Calculations with PET-MAD-S 1.6, carried out in UPET, yielded the volume per atom, minimum optical phonon frequency and elastic constant C12 of the 6 crystals of space group F-43m shown in the table. The mean atomic mass follows from the composition and is therefore not a calculated result.

| crystal | volume per atom (Å³) | min. optical phonon at Γ (cm⁻¹) | C12 (GPa) | mean atomic mass (u) |
|---|---|---|---|---|
| AgAu2Pt | 17.175 | 83.09 | 143 | 174.22 |
| GaW4Te8 | 25.143 | 66.96 | 49 | 140.45 |
| Cu2AuBi | 17.915 | 47.12 | 105 | 133.26 |
| TiAgPdSi | 15.043 | 148.79 | 138 | 72.56 |
| Na2CdGe | 21.220 | 108.68 | 25 | 57.75 |
| Zn4SO7 | 11.459 | -46.15 | 131 | 33.80 |

As a rule, crystals whose volume per atom is larger have a lower elastic constant C12. An exception is formed by AgAu2Pt and Zn4SO7: AgAu2Pt has the larger volume per atom (17.175 Å³ against 11.459 Å³), yet its elastic constant C12 is higher (143 GPa against 131 GPa). In the table, negative phonon frequencies denote imaginary frequencies, which indicate that the structure is not stable in this form.